The following values of maximum zone-centre phonon frequency without LO shift, formation energy and heat capacity at 300 K were obtained by calculation for 17 crystals that contain gallium. All calculations used PBEsol as implemented in VASP 6.6.1.

| crystal | structure | max. phonon at Γ, no LO shift (cm⁻¹) | formation energy (eV/atom) | isobaric heat capacity at 300 K (J/(K·mol of atoms)) |
|---|---|---|---|---|
| SrGaSnH | P3m1 | 1189.97 | −0.51 | 20.32 |
| GaB3P4 | P-43m | 710.40 | −0.22 | 17.29 |
| Al2GaInN4 | P-42m | 667.09 | −0.86 | 17.18 |
| GaF3 | R-3c | 639.40 | −2.63 | 20.77 |
| GaInN2 | I-42d | 631.35 | −0.30 | 18.81 |
| YScGaN3 | P3m1 | 611.62 | −1.30 | 20.42 |
| Al2GaAs2P | Cm | 414.64 | −0.43 | 22.04 |
| LiGaS2 | I-42d | 382.07 | −1.04 | 21.75 |
| ZnAlGaSe4 | I-4 | 366.12 | −0.70 | 23.30 |
| Al3GaSb4 | Pm | 317.27 | −0.10 | 23.09 |
| Ta3Ga2 | P4/mbm | 312.01 | −0.32 | 23.88 |
| Ga4SbAs3 | P-43m | 248.73 | −0.24 | 23.53 |
| Ga2CoRu | P4/mmm | 241.53 | −0.32 | 24.32 |
| GaIn2As3 | I-4m2 | 238.38 | −0.22 | 23.73 |
| Ga2SbAs | P-4m2 | 234.98 | −0.18 | 23.68 |
| GaPt | P2_13 | 228.83 | −0.66 | 24.78 |
| GaNi | CsCl type | 214.19 | −0.42 | 24.92 |

- The data indicate that a lower maximum zone-centre phonon frequency without LO shift is usually found alongside a higher heat capacity at 300 K.
- Against the tendency, SrGaSnH shows a higher heat capacity at 300 K than Al2GaInN4 (20.32 J/(K·mol of atoms) against 17.18 J/(K·mol of atoms)) together with a higher maximum zone-centre phonon frequency without LO shift (1189.97 cm⁻¹ against 667.09 cm⁻¹).
- Likewise, Ta3Ga2 has the higher heat capacity at 300 K when compared with Ga2SbAs, with 23.88 J/(K·mol of atoms) against 23.68 J/(K·mol of atoms). Its maximum zone-centre phonon frequency without LO shift is nevertheless higher: 312.01 cm⁻¹ for Ta3Ga2 and 234.98 cm⁻¹ for Ga2SbAs.
- Of all entries, GaNi has the highest heat capacity at 300 K (24.92 J/(K·mol of atoms)) and Al2GaInN4 the lowest (17.18 J/(K·mol of atoms)).
- A nearly equal heat capacity at 300 K (20.32 J/(K·mol of atoms) for SrGaSnH, 20.42 J/(K·mol of atoms) for YScGaN3) does not bring an equal maximum zone-centre phonon frequency without LO shift here: the values are 1189.97 cm⁻¹ and 611.62 cm⁻¹.

These results say nothing about whether every crystal listed can be synthesised. Several exist only on paper.